# Young's modulus, volume per atom, elastic constant C13 and density of states near the Fermi level of crystals that contain tantalum

The table lists Young's modulus, volume per atom, elastic constant C13 and density of states near the Fermi level for 11 crystals that contain tantalum, calculated with PBEsol in the unnamed code.

| crystal | Young's modulus (GPa) | volume per atom (Å³) | C13 (GPa) | DOS within 0.2 eV of the Fermi level (states/eV per atom) |
|---|---|---|---|---|
| Ta2WN3 (P-6m2) | 531.5 | 10.4 | 228 | 0.36 |
| TaSiN2 (P3m1) | 342.1 | 10.9 | 170 | 0.69 |
| Ta2WN3 (P-62m) | 376.8 | 11.1 | 215 | 0.49 |
| TaWMoC2 (R3m) | 372.2 | 11.8 | 227 | 0.49 |
| TaSiC2 (R3m) | 242.6 | 12.1 | 109 | 0.38 |
| Ba2TaRuO6 (P4/mmm) | 252.1 | 13.1 | 88 | 0.31 |
| TiTaCu2 (P4/mmm) | 104.1 | 14.2 | 163 | 1.05 |
| ScTaMnCo (P4mm) | 199.8 | 14.3 | 95 | 0.47 |
| Ta3Al2W3 (R32) | 265.1 | 16.1 | 170 | 0.84 |
| Ta2Ag (CdI2 type) | 138.2 | 17.5 | 97 | 0.74 |
| TaNb2 (I4/mmm) | 131.1 | 17.6 | 147 | 1.35 |

Ta2WN3 (P-6m2) has the highest elastic constant C13 in the table, 228 GPa, and Ba2TaRuO6 the lowest, 88 GPa. Crystals with a higher elastic constant C13 mostly have a higher Young's modulus as well. TiTaCu2 does not fit this trend. Its elastic constant C13 is higher than that of Ba2TaRuO6 (163 GPa against 88 GPa), yet its Young's modulus is lower (104.1 GPa against 252.1 GPa). 4 crystals here contain tungsten. Their elastic constant C13 averages 210 GPa, against 124 GPa for the others. Some of these crystals exist only on paper. Calculations like these do not tell whether all of them can be made.